Outward shift of the neighbours and defect formation energy of point defects in crystals that contain tantalum

Using VASP with LDA, the outward shift of the neighbours and defect formation energy were calculated for 9 point defects in crystals that contain tantalum. The table shows the results.

```
crystal     crystal structure                                      defect  mean outward shift of neighbours (Å)  defect formation energy (eV)
TaNbO5                     Pm                Nb vacancy, cell of 27 atoms                                 0.327                         16.24
LaYTa2O8                   C2   O vacancy (site 4 of 4), cell of 23 atoms                                -0.133                          6.96
Ta2NbN3                   P-6  Ta vacancy (6-fold site), cell of 35 atoms                                 0.070                          4.64
ZrHfTa2Si4               Pmm2                Hf vacancy, cell of 31 atoms                                -0.066                          2.70
TaSiC2                   P3m1   C vacancy (site 4 of 6), cell of 35 atoms                                 0.215                          2.21
Ta3Sn                   Pm-3n                Ta vacancy, cell of 31 atoms                                 0.011                          2.04
TaNbC2                   R-3m         Nb-on-Ta antisite, cell of 28 atoms                                 0.015                          0.05
TaNbN2                  P-6m2         Nb-on-Ta antisite, cell of 36 atoms                                 0.009                         -0.03
TaNb2N3                 P-6m2         Nb-on-Ta antisite, cell of 24 atoms                                 0.008                         -0.03
```

No clear connection between outward shift of the neighbours and defect formation energy appears among the crystals listed. All defects here are neutral. Their energies refer to atoms exchanged with the pure elements.